### Computed volume per atom and density of crystals that contain phosphorus

I ran PET-OMAD-S calculations in UPET for 10 crystals that contain phosphorus, and the table gives their volume per atom and density. Mean atomic masses are taken from the formulas and are not calculated results.

| crystal | structure | volume per atom (Å³) | density (g/cm³) | mean atomic mass (u) |
|---|---|---|---|---|
| Nb4AsP3 | Pmm2 | 15.98 | 7.006 | 67 |
| BBiAsP | R3m | 21.25 | 6.361 | 81 |
| In5Sb2AsP2 | Cm | 29.33 | 5.404 | 95 |
| In3BP3N | Amm2 | 18.95 | 5.061 | 58 |
| Ga3As2P | Cm | 21.79 | 4.953 | 65 |
| Ga3As2P | Pmm2 | 21.80 | 4.951 | 65 |
| B4SbAsP2 | Pmm2 | 13.44 | 4.660 | 38 |
| Al2In2As3P | Pmm2 | 24.70 | 4.533 | 67 |
| Sn2PClO4 | Ama2 | 17.28 | 4.418 | 46 |
| InB2PN2 | Cm | 14.97 | 3.613 | 33 |

- The volume per atom and the mean atomic mass tend to move together in this set: crystals with a larger volume per atom usually have a higher mean atomic mass.
- Against this trend, In3BP3N has a mean atomic mass of 58 u, which is lower than the 67 u of Nb4AsP3, although its volume per atom of 18.95 Å³ is larger than the 15.98 Å³ of Nb4AsP3.
- The largest volume per atom in the table belongs to In5Sb2AsP2 (29.33 Å³), the smallest to B4SbAsP2 (13.44 Å³).